### Density and volume per atom of crystals of space group R-3c

Consider the 9 crystals of space group R-3c in the table below, whose density and volume per atom have been obtained from MACE-MPA-0 calculations run in MACE 0.3.16.

| crystal | density (g/cm³) | volume per atom (Å³) |
|---|---|---|
| YTiO3 | 5.21 | 11.8 |
| ScTiO3 | 4.27 | 10.9 |
| Lu2S3 | 6.25 | 23.7 |
| NaSr3BiO6 | 5.62 | 15.9 |
| LaTiO3 | 6.25 | 12.5 |
| HgGeO3 | 9.39 | 11.4 |
| Cs6Cl4O | 3.54 | 40.8 |
| Sr3CdPtO6 | 6.79 | 14.8 |
| Lu2Te3 | 7.19 | 33.9 |

The density is highest for HgGeO3, at 9.39 g/cm³, and lowest for Cs6Cl4O, at 3.54 g/cm³. The density does not follow the volume per atom in any obvious way here. Density is the mean atomic mass divided by the volume per atom. With the mass in u and the volume in Å³, multiplying this ratio by 1.6605 gives the density in g/cm³. Consider ScTiO3 4.27 g/cm³, YTiO3 5.21 g/cm³, LaTiO3 6.25 g/cm³. Here one element moves down its group while the rest stays the same, and the density grows with every step.